**The ionisation energy, surface energy and minimum direct gap of selected films with (010) faces, as calculated**

The data set covers 6 films with (010) faces. For each of them the ionisation energy, surface energy and minimum direct gap were calculated in GPAW with r2SCAN, and the results are listed in the table.

| crystal | crystal structure | film | ionisation energy (eV) | surface energy (J/m²) | minimum direct gap (eV) |
|---|---|---|---|---|---|
| Au2O3(010) | Fdd2 | 9.6 Å | 6.71 | 1.40 | 0.50 |
| GeSnN2(010) | Ima2 | 7.7 Å | 4.76 | 1.16 | 2.10 |
| Nb2O5(010) | Pmmn | 19.3 Å | 6.08 | 0.81 | 2.23 |
| HgP4(010) | P2_1/c | 15.6 Å | 5.13 | 0.73 | 0.74 |
| Al4GaAs5(010) | Cm | 4.0 Å | 5.86 | 0.66 | 2.42 |
| BaSnS2(010) | P2_1/c | 12.1 Å | 4.02 | 0.25 | 2.35 |

Among the crystals listed, the largest minimum direct gap belongs to Al4GaAs5(010) (2.42 eV) and the smallest minimum direct gap to Au2O3(010) (0.50 eV). A higher surface energy mostly goes together with a smaller minimum direct gap in this set, with some exceptions. One departure from this trend is GeSnN2(010): its surface energy of 1.16 J/m² is higher than that of HgP4(010) (0.73 J/m²), yet its minimum direct gap, 2.10 eV, is larger than the 0.74 eV of HgP4(010).